**A table of volume per atom, band gap and formation energy for crystals that contain indium**

Below are the volume per atom, band gap and formation energy of 12 crystals that contain indium. None of these numbers comes from experiment. They were all calculated in the unnamed code at the r2SCAN+D4 level.

```json
[
  {"crystal": "InGaZnO4", "structure": "Imma", "volume per atom (Å³)": 11.413, "band gap (eV)": 2.3, "formation energy (eV/atom)": -1.897},
  {"crystal": "LaInO3", "structure": "R-3c", "volume per atom (Å³)": 13.978, "band gap (eV)": 3.7, "formation energy (eV/atom)": -2.815},
  {"crystal": "InAu3O2", "structure": "Cmme", "volume per atom (Å³)": 18.715, "band gap (eV)": 0.0, "formation energy (eV/atom)": -0.121},
  {"crystal": "Al2InAsP2", "structure": "Cm", "volume per atom (Å³)": 22.672, "band gap (eV)": 1.8, "formation energy (eV/atom)": -0.579},
  {"crystal": "AlGaIn2P4", "structure": "Cm", "volume per atom (Å³)": 22.680, "band gap (eV)": 1.7, "formation energy (eV/atom)": -0.484},
  {"crystal": "GaIn3P4", "structure": "Pmm2", "volume per atom (Å³)": 24.040, "band gap (eV)": 1.2, "formation energy (eV/atom)": -0.388},
  {"crystal": "GaInSeS", "structure": "P-6m2", "volume per atom (Å³)": 25.564, "band gap (eV)": 1.2, "formation energy (eV/atom)": -0.689},
  {"crystal": "InCuSe2", "structure": "P6_3/mmc", "volume per atom (Å³)": 26.047, "band gap (eV)": 0.6, "formation energy (eV/atom)": -0.367},
  {"crystal": "Al2In4SbAs3P2", "structure": "P1", "volume per atom (Å³)": 26.218, "band gap (eV)": 0.8, "formation energy (eV/atom)": -0.407},
  {"crystal": "In7As6P", "structure": "R3m", "volume per atom (Å³)": 27.808, "band gap (eV)": 0.2, "formation energy (eV/atom)": -0.368},
  {"crystal": "GaIn2Sb2P", "structure": "P3m1", "volume per atom (Å³)": 29.510, "band gap (eV)": 0.0, "formation energy (eV/atom)": -0.221},
  {"crystal": "Al2InBi2As", "structure": "Cm", "volume per atom (Å³)": 30.253, "band gap (eV)": 0.0, "formation energy (eV/atom)": -0.142}
]
```

Split the table in two. The 3 crystals that contain oxygen have a mean band gap of 2.0 eV. The others have a mean of 0.8 eV. The band gap and the formation energy tend to move in opposite directions in this table. A crystal with a larger band gap will most often have a lower formation energy. A few may break the pattern. The trend does not hold for every pair. Compare AlGaIn2P4 with GaInSeS. The band gap of AlGaIn2P4 is 1.7 eV, that of GaInSeS is 1.2 eV. But the formation energy of AlGaIn2P4 is higher, at -0.484 eV/atom against -0.689 eV/atom.